Computed density, elastic constant C33 and minimum optical phonon frequency of crystals of space group P3m1

This table holds density, elastic constant C33 and minimum optical phonon frequency of 11 crystals of space group P3m1. None of it is measured. I calculated everything with PET-OMAD-S in UPET.

| crystal | density (g/cm³) | C33 (GPa) | min. optical phonon at Γ (cm⁻¹) |
|---|---|---|---|
| ReWTeSe9 | 6.5 | 43 | -46.64 |
| InBiTe | 8.2 | 59 | 22.70 |
| Si2Ge2PbC | 6.4 | 103 | 22.65 |
| Y3Sc2InAs6 | 5.7 | 121 | 46.26 |
| Al3Ga5Sb3As5 | 4.9 | 123 | 25.16 |
| AlInAs2N4 | 5.3 | 182 | 75.08 |
| ZrTa3Al2C2 | 10.0 | 300 | 62.04 |
| TiWC | 11.0 | 410 | 176.97 |
| TiZnN2 | 5.6 | 414 | 53.01 |
| TaWC | 16.1 | 475 | 112.61 |
| GaBN2 | 5.2 | 646 | 255.99 |

Where the minimum optical phonon frequency is higher, the elastic constant C33 is mostly higher as well. Compare AlInAs2N4 and TiZnN2. The minimum optical phonon frequency of AlInAs2N4 is higher (75.08 cm⁻¹ against 53.01 cm⁻¹), but its elastic constant C33, 182 GPa, is lower than that of TiZnN2, 414 GPa. GaBN2 has the highest minimum optical phonon frequency in the table, 255.99 cm⁻¹. ReWTeSe9 has the lowest, -46.64 cm⁻¹. Mean minimum optical phonon frequency: 128.03 cm⁻¹ for the 3 crystals that contain nitrogen, 52.72 cm⁻¹ for the rest.

In this table I list a negative frequency where the mode is imaginary. An imaginary mode means the structure is not stable in this form. Not all of these crystals are known to be makeable. Some are only hypothetical, and calculations like these do not settle the question.